# Calculated density, formation energy, mean nearest-neighbour distance and maximum atomic spin moment of crystals of space group Pmmm

Calculations with PBE in VASP give the density, formation energy, mean nearest-neighbour distance and maximum atomic spin moment of the 10 crystals of space group Pmmm listed below.

\begin{tabular}{lrrrr}
\hline
crystal & density (g/cm³) & formation energy (eV/atom) & mean nearest-neighbour distance (Å) & max. spin moment of an atom (μB) \\
\hline
Mn2HgSn & 9.79 & 0.28 & 2.9025 & 3.46 \\
MnCoPdPt & 12.40 & -0.15 & 2.6848 & 3.54 \\
FeNiPdRh & 10.14 & -0.04 & 2.6183 & 3.11 \\
Fe2Co3Pt3 & 13.83 & -0.14 & 2.5943 & 3.02 \\
Fe2CoNi2Pd2Pt & 11.10 & -0.08 & 2.5915 & 3.10 \\
MnNi2Pt & 11.89 & -0.12 & 2.5904 & 3.47 \\
Al8CoNi7 & 5.91 & -0.65 & 2.4973 & 0.51 \\
Fe3Co2Ni7 & 8.71 & -0.07 & 2.4760 & 2.80 \\
LiScCr2O4 & 4.29 & -2.02 & 2.0213 & 2.46 \\
Nb2VWO8 & 6.61 & -2.33 & 2.0013 & 1.65 \\
\hline
\end{tabular}

Crystals with a higher density mostly have a larger maximum atomic spin moment as well. Compare Fe2Co3Pt3 with Mn2HgSn: a higher density for Fe2Co3Pt3 (13.83 g/cm³ against 9.79 g/cm³) comes with a smaller maximum atomic spin moment (3.02 μB against 3.46 μB). The density ranges from 4.29 g/cm³ for LiScCr2O4 to 13.83 g/cm³ for Fe2Co3Pt3. A mean density of 12.30 g/cm³ holds for the 4 crystals that contain platinum, against 7.58 g/cm³ for the rest.